Calculated transverse speed of sound, linear thermal expansion coefficient at 300 K and Young's modulus for crystals that contain lead

The table below lists the transverse speed of sound, linear thermal expansion coefficient at 300 K and Young's modulus of 13 crystals that contain lead, all calculated with PET-OMAD-S in UPET.

```json
[
  {"crystal": "Pd6SnPb", "structure": "Fm-3m", "transverse speed of sound (km/s)": 2.1, "linear thermal expansion at 300 K (×10⁻⁶/K)": 14.24, "Young's modulus (GPa)": 151.2},
  {"crystal": "CaMo2PbO8", "structure": "I-4", "transverse speed of sound (km/s)": 2.3, "linear thermal expansion at 300 K (×10⁻⁶/K)": 15.95, "Young's modulus (GPa)": 80.3},
  {"crystal": "Sn3PbTe4", "structure": "Pm-3m", "transverse speed of sound (km/s)": 1.7, "linear thermal expansion at 300 K (×10⁻⁶/K)": 21.75, "Young's modulus (GPa)": 54.7},
  {"crystal": "Ca3PbTe4", "structure": "Pm-3m", "transverse speed of sound (km/s)": 2.1, "linear thermal expansion at 300 K (×10⁻⁶/K)": 18.46, "Young's modulus (GPa)": 58.2},
  {"crystal": "PbCl2", "structure": "Pnma", "transverse speed of sound (km/s)": 1.3, "linear thermal expansion at 300 K (×10⁻⁶/K)": 24.25, "Young's modulus (GPa)": 25.1},
  {"crystal": "Sc3PbC", "structure": "Pm-3m", "transverse speed of sound (km/s)": 3.5, "linear thermal expansion at 300 K (×10⁻⁶/K)": 9.32, "Young's modulus (GPa)": 186.1},
  {"crystal": "Si3Pb", "structure": "Fmm2", "transverse speed of sound (km/s)": 2.3, "linear thermal expansion at 300 K (×10⁻⁶/K)": 0.67, "Young's modulus (GPa)": 66.3},
  {"crystal": "PbBr2", "structure": "Pnma", "transverse speed of sound (km/s)": 0.9, "linear thermal expansion at 300 K (×10⁻⁶/K)": 31.91, "Young's modulus (GPa)": 16.5},
  {"crystal": "LaSnPb2", "structure": "P4/mmm", "transverse speed of sound (km/s)": 1.1, "linear thermal expansion at 300 K (×10⁻⁶/K)": 22.84, "Young's modulus (GPa)": 31.4},
  {"crystal": "Ba3PbF8", "structure": "Pm-3m", "transverse speed of sound (km/s)": 1.8, "linear thermal expansion at 300 K (×10⁻⁶/K)": 20.70, "Young's modulus (GPa)": 50.8},
  {"crystal": "SrPb3Se4", "structure": "Pm-3m", "transverse speed of sound (km/s)": 1.8, "linear thermal expansion at 300 K (×10⁻⁶/K)": 20.97, "Young's modulus (GPa)": 59.1},
  {"crystal": "SrPb3S4", "structure": "Pm-3m", "transverse speed of sound (km/s)": 2.0, "linear thermal expansion at 300 K (×10⁻⁶/K)": 20.67, "Young's modulus (GPa)": 69.7},
  {"crystal": "YPb3S4", "structure": "Pm-3m", "transverse speed of sound (km/s)": 1.7, "linear thermal expansion at 300 K (×10⁻⁶/K)": 20.68, "Young's modulus (GPa)": 56.3}
]
```

- Across the table, the transverse speed of sound was generally higher for crystals whose Young's modulus was higher.
- The tendency did not hold for Pd6SnPb and Si3Pb. Although the Young's modulus of Pd6SnPb was higher (151.2 GPa, compared with 66.3 GPa), its transverse speed of sound came out lower (2.1 km/s, compared with 2.3 km/s).
- A further deviation appeared when YPb3S4 was compared with Ba3PbF8. The transverse speed of sound of YPb3S4 came out lower (1.7 km/s against 1.8 km/s), although YPb3S4 had the higher Young's modulus (56.3 GPa against 50.8 GPa).
- In this set, the Young's modulus was highest for Sc3PbC, with 186.1 GPa, and lowest for PbBr2, with 16.5 GPa.